I used SevenNet with SevenNet-0 to calculate the formation energy and transverse speed of sound of 6 crystals that contain indium, and the table lists the results.

```
crystal       structure  formation energy (eV/atom)  transverse speed of sound (km/s)
Mg3In2SiO8           Cm                     -2.2998                               3.4
AlGaIn2O6            R3                     -1.9833                               3.3
MgZnIn4S8         F-43m                     -0.6995                               2.1
Al2In4SbAs4P         P1                     -0.2874                               2.0
In5As4P             I-4                     -0.2250                               1.9
In4C3              R-3m                      0.9074                               2.7
```

Crystals with a higher transverse speed of sound mostly have a lower formation energy. Compared with Al2In4SbAs4P, In4C3 has a higher transverse speed of sound, 2.7 km/s against 2.0 km/s. Its formation energy, however, is higher: 0.9074 eV/atom for In4C3 and -0.2874 eV/atom for Al2In4SbAs4P. Among these crystals, the formation energy reaches its maximum of 0.9074 eV/atom for In4C3 and its minimum of -2.2998 eV/atom for Mg3In2SiO8.